Films that contain carbon, computed work function and density of states near the Fermi level

The table lists work function and density of states near the Fermi level for 14 films that contain carbon, calculated with r2SCAN in VASP. These calculations start from structures relaxed with PBEsol.

| crystal | crystal structure | film | work function (eV) | DOS within 0.2 eV of the Fermi level (states/eV per atom) |
|---|---|---|---|---|
| Ge3C(11-20) | P3m1 | 5.4 Å | 4.964 | 0.54 |
| MoCS(010) | Cmc2_1 | 10.1 Å | 4.658 | 0.29 |
| LuNi2B2C(100) | I4/mmm | 3.4 Å | 4.600 | 0.49 |
| Si4Ge2SnC3(100) | I-4m2 | 6.9 Å | 4.595 | 0.21 |
| TaW2C3(11-20) | P-6m2 | 7.3 Å | 4.543 | 0.51 |
| Si2GeC(11-20) | R3m | 8.4 Å | 4.505 | 0.26 |
| TiTa2VC4(010) | C2/m | 4.6 Å | 4.018 | 0.50 |
| NbC(11-20) | P6_3/mmc | 4.7 Å | 4.012 | 0.41 |
| ZrHfC2(110) | P4/mmm | 7.0 Å | 3.803 | 0.16 |
| HfTiNb2C4(010) | C2/m | 7.9 Å | 3.685 | 0.30 |
| Hf2TiC3(001) | Immm | 19.1 Å | 3.326 | 0.21 |
| TaNb2CN2(010) | Imm2 | 4.4 Å | 3.092 | 0.32 |
| Ti4CN3(110) | P4/mmm | 8.5 Å | 3.034 | 0.36 |
| Zr4CN3(010) | C2/m | 4.9 Å | 2.915 | 0.41 |

Work function ranges from 2.915 eV for Zr4CN3(010) to 4.964 eV for Ge3C(11-20). No clear link between density of states near the Fermi level and work function appears in these data.